For 9 crystals of space group R3 I calculated the band gaps with HSE06, using VASP, and collected the results below. The crystal structures were relaxed with r2SCAN beforehand. No calculation is behind the mean atomic mass. It is read off the formula.

```
crystal      band gap (eV)  mean atomic mass (u)
Si7C                  0.00                  26.1
RuMo3Ge4              0.00                  84.9
PdPt3Te5Se3           0.00                 130.5
VIn3O6                1.82                  49.1
Li2TiTeO6             3.97                  28.5
Li2ZrTeO6             4.76                  32.9
Li4TaNb3O12           4.93                  34.0
Li4Ta3NbO12           5.09                  42.8
Lu2YScO6              5.87                  58.0
```

6 of the crystals contain oxygen. Their band gap averages 4.41 eV, while the others come to 0.00 eV. Mean atomic mass and band gap don't follow each other in any obvious way here.